**Crystals of space group R-3m that contain palladium: density of states near the Fermi level and Fermi velocity**

FLEUR MaX-R8.1 was used to calculate density of states near the Fermi level and Fermi velocity at the PBEsol level for 6 crystals of space group R-3m that contain palladium, and the table reports the values obtained. Mean atomic mass is listed for reference. It is determined by the formula and not by the calculations.

<table>
<tr><th>crystal</th><th>mean atomic mass (u)</th><th>DOS within 0.2 eV of the Fermi level (states/eV per atom)</th><th>mean Fermi velocity (×10⁵ m/s)</th></tr>
<tr><td>InPd</td><td>110.62</td><td>0.38</td><td>8.37</td></tr>
<tr><td>CoPd</td><td>82.68</td><td>1.09</td><td>3.56</td></tr>
<tr><td>MgPdO2</td><td>40.68</td><td>1.29</td><td>1.59</td></tr>
<tr><td>NiPd</td><td>82.56</td><td>1.58</td><td>2.93</td></tr>
<tr><td>PdRh</td><td>104.66</td><td>1.69</td><td>3.36</td></tr>
<tr><td>PdPt</td><td>150.75</td><td>1.83</td><td>3.54</td></tr>
</table>

The largest value of Fermi velocity is found for InPd, the smallest for MgPdO2. The two values are 8.37 ×10⁵ m/s and 1.59 ×10⁵ m/s. The data show a tendency for a higher Fermi velocity to go with a higher mean atomic mass. Compare InPd (Fermi velocity 8.37 ×10⁵ m/s, mean atomic mass 110.62 u) with PdPt (Fermi velocity 3.54 ×10⁵ m/s, mean atomic mass 150.75 u). Here the crystal with the higher Fermi velocity has the lower mean atomic mass. CoPd and PdPt have nearly the same Fermi velocity (3.56 ×10⁵ m/s and 3.54 ×10⁵ m/s) but clearly different mean atomic masses (82.68 u and 150.75 u).